### Point defects in crystals that contain titanium: distance to the site's neighbours, maximum gap near the Fermi level and maximum atomic spin moment

Calculated distance to the site's neighbours, maximum gap near the Fermi level and maximum atomic spin moment of 7 point defects in crystals that contain titanium are given below. Method: PBEsol. Program: unnamed code.

```json
[
  {"crystal": "TiAl2O5", "crystal structure": "Cmcm", "defect": "Cd-doped, cell of 48 atoms", "mean distance to neighbours (Å)": 2.171, "max. gap near the Fermi level (eV)": 2.62, "max. spin moment of an atom (μB)": 0.2},
  {"crystal": "SrTiO3", "crystal structure": "cubic perovskite", "defect": "In-doped, cell of 40 atoms", "mean distance to neighbours (Å)": 2.763, "max. gap near the Fermi level (eV)": 0.67, "max. spin moment of an atom (μB)": 0.4},
  {"crystal": "TiSi2O6", "crystal structure": "C222", "defect": "4.17% N", "mean distance to neighbours (Å)": 1.683, "max. gap near the Fermi level (eV)": 2.77, "max. spin moment of an atom (μB)": 0.5},
  {"crystal": "TiO2", "crystal structure": "Imma", "defect": "5% N, +3% biaxial strain in the (100) plane", "mean distance to neighbours (Å)": 2.000, "max. gap near the Fermi level (eV)": 1.12, "max. spin moment of an atom (μB)": 0.5},
  {"crystal": "TiSiO4", "crystal structure": "P2", "defect": "N-doped, cell of 36 atoms", "mean distance to neighbours (Å)": 1.883, "max. gap near the Fermi level (eV)": 2.70, "max. spin moment of an atom (μB)": 0.5},
  {"crystal": "TiNiO3", "crystal structure": "R-3", "defect": "Nb-doped, cell of 40 atoms", "mean distance to neighbours (Å)": 2.003, "max. gap near the Fermi level (eV)": 0.75, "max. spin moment of an atom (μB)": 1.5},
  {"crystal": "PbTiO3", "crystal structure": "P4mm", "defect": "Mn-doped, cell of 40 atoms", "mean distance to neighbours (Å)": 1.882, "max. gap near the Fermi level (eV)": 1.30, "max. spin moment of an atom (μB)": 2.3}
]
```

Maximum gap near the Fermi level ranges from 0.67 eV for In-doped SrTiO3 to 2.77 eV for TiSi2O6 with 4.17% N. The table shows a tendency toward a smaller distance to the site's neighbours in crystals with a larger maximum gap near the Fermi level. Against the tendency: maximum gap near the Fermi level 2.62 eV for Cd-doped TiAl2O5 and 1.12 eV for TiO2 with 5% N, distance to the site's neighbours 2.171 Å and 2.000 Å. The distance to the site's neighbours of Cd-doped TiAl2O5 is thus larger despite its larger maximum gap near the Fermi level.